## Crystals of four elements and their maximum atomic spin moments

The maximum atomic spin moments of 9 crystals of four elements were computed with r2SCAN in VASP 6.6.1. The table collects the results. We took the structures from earlier relaxations with PBEsol. The mean atomic mass needs no calculation. It follows from the formula.

\begin{tabular}{lrr}
\hline
crystal & mean atomic mass (u) & max. spin moment of an atom (μB) \\
\hline
EuZnCdP2 (P3m1) & 78.34 & 6.507 \\
La3Fe4Ru4B6 (Fmm2) & 65.25 & 1.975 \\
LaInNi2O6 (R3) & 46.71 & 1.033 \\
TaNbV2O8 (C222) & 41.98 & 1.815 \\
Co4Mo4SiGe3 (P-43m) & 72.13 & 1.008 \\
HfCoNiSi2 (P4\_2/mmc) & 70.46 & 0.883 \\
KMnTlF4 (I4mm) & 53.49 & 4.607 \\
MnFe2Ni7Pd2 (Pmm2) & 65.86 & 3.712 \\
ZrTi2MnO6 (R3) & 33.79 & 4.442 \\
\hline
\end{tabular}

No clear relation between the maximum atomic spin moment and the mean atomic mass is apparent in these data. EuZnCdP2 has the largest maximum atomic spin moment, at 6.507 μB, and HfCoNiSi2 the smallest, at 0.883 μB.